## Distance to the site's neighbours, density of states near the Fermi level and change in volume per atom of point defects in crystals that contain tin

Values of distance to the site's neighbours, density of states near the Fermi level and change in volume per atom are given for 7 point defects in crystals that contain tin. All were obtained from LDA calculations performed with CP2K.

```
crystal    crystal structure                      defect  mean distance to neighbours (Å)  DOS within 0.4 eV of the Fermi level (states/eV per atom)  change in volume (%)
Ag12Sn3Sb               Pmm2                    4.17% Mg                           2.9503                                                       0.24                  0.56
SiGe3Sn2                P3m1                    5.56% In                           2.5531                                                       0.10                 -0.05
CdSnSe2               P4/mmm  Ga-doped, cell of 32 atoms                           2.9316                                                       0.20                 -0.12
Ge3Sn2                    Cm                      25% In                           2.7358                                                       0.17                 -0.46
SiGeSn                  P3m1                    12.5% Ga                           2.4030                                                       0.11                 -1.95
SiGe2Sn                  R3m                     6.25% C                           2.1662                                                       0.08                 -3.60
Ge2Sn                   P3m1   B-doped, cell of 24 atoms                           2.1757                                                       0.12                 -3.87
```

The change in volume per atom ranges from -3.87 % for B-doped Ge2Sn to 0.56 % for Ag12Sn3Sb with 4.17% Mg. The table shows a tendency for the change in volume per atom to rise with the distance to the site's neighbours. Ga-doped CdSnSe2 and SiGe3Sn2 with 5.56% In are one exception. Ga-doped CdSnSe2 has the larger distance to the site's neighbours of the two, 2.9316 Å compared with 2.5531 Å, while its change in volume per atom, -0.12 %, is smaller than that of SiGe3Sn2 with 5.56% In, -0.05 %.